The formation energy and mean nearest-neighbour distance of crystals that contain calcium

For 7 crystals that contain calcium, the formation energy and mean nearest-neighbour distance were calculated with PBEsol, using VASP. The results are collected in the table that follows. The mean atomic mass in the table is not a result of the calculations. It follows directly from the chemical formula.

```
crystal,formation energy (eV/atom),mean nearest-neighbour distance (Å),mean atomic mass (u)
CaLi2 (cubic Laves),-0.017,3.2425,18
CaSb2 (P2_1/m),-0.656,3.0992,95
Sr2CaReS6 (I4/m),-1.209,2.5074,59
CaLaPO (R-3m),-2.104,2.4780,56
CaFe2AsP (I4mm),-0.782,2.3699,52
CaSnO2 (Pmma),-2.083,2.2387,48
CaCuSO (Pmmm),-1.243,2.2284,38
```

The largest mean nearest-neighbour distance in the table belongs to CaLi2 (3.2425 Å), the smallest to CaCuSO (2.2284 Å). Broadly speaking, formation energy and mean nearest-neighbour distance increase together in this table. One departure from the rule concerns CaCuSO and CaLaPO. Although CaCuSO has the higher formation energy (-1.243 eV/atom, compared with -2.104 eV/atom), its mean nearest-neighbour distance of 2.2284 Å is smaller than the 2.4780 Å of CaLaPO.

A calculation of this type cannot establish that a crystal can be made, and some of those considered here are so far known only from theory.